Using VASP at the PBEsol level, we have calculated the density of states near the Fermi level and substitution energy of 12 tungsten-doped crystals. The results are collected in the table below.

| crystal | crystal structure | defect | DOS within 0.4 eV of the Fermi level (states/eV per atom) | substitution energy (eV) |
|---|---|---|---|---|
| HfTiN2 | P-6m2 | W-doped, cell of 36 atoms | 0.30 | 2.87 |
| TaCrO4 | Cmmm | W-doped, cell of 24 atoms | 0.20 | 2.69 |
| Zr4Co7Si6 | Im-3m | W-doped, cell of 34 atoms | 0.57 | 2.41 |
| Zr3Hf2NbN6 | P3m1 | W-doped, cell of 48 atoms | 0.29 | 2.39 |
| Zr2Ta5C7 | C2/m | W-doped, cell of 28 atoms | 0.30 | 1.67 |
| TaN | WC type | W-doped, −2.4% biaxial strain in the (0001) plane, cell of 36 atoms | 0.07 | 1.62 |
| TiTaC2 | R-3m | W-doped, cell of 32 atoms | 0.30 | 1.53 |
| TaNbC2 | Pmma | W-doped, cell of 32 atoms | 0.41 | 1.17 |
| V3Pt | Pm-3n | W-doped, cell of 32 atoms | 1.23 | 0.65 |
| VIr | P4/mmm | W-doped, cell of 32 atoms | 1.02 | 0.50 |
| TaMo | Cmmm | W-doped, cell of 32 atoms | 0.66 | −0.04 |
| V | bcc | W-doped, cell of 32 atoms | 1.56 | −0.17 |

On the whole, the data show an inverse tendency, with a lower substitution energy mostly found alongside a higher density of states near the Fermi level. W-doped HfTiN2 and W-doped TaN run counter to this tendency. The density of states near the Fermi level of W-doped HfTiN2 (0.30 states/eV per atom) exceeds that of W-doped TaN (0.07 states/eV per atom), whereas the substitution energy of W-doped HfTiN2 (2.87 eV) is higher than that of W-doped TaN (1.62 eV). The tendency is broken too by W-doped Zr4Co7Si6 relative to W-doped TiTaC2: despite the higher density of states near the Fermi level of W-doped Zr4Co7Si6 (0.57 states/eV per atom, against 0.30 states/eV per atom for W-doped TiTaC2), the substitution energy of W-doped Zr4Co7Si6 (2.41 eV) is higher than that of W-doped TiTaC2 (1.53 eV). Averaged over the 3 crystals that contain vanadium, the density of states near the Fermi level is 1.27 states/eV per atom. For the other crystals the mean is 0.34 states/eV per atom. The density of states near the Fermi level is highest for W-doped V, at 1.56 states/eV per atom, and lowest for W-doped TaN, at 0.07 states/eV per atom.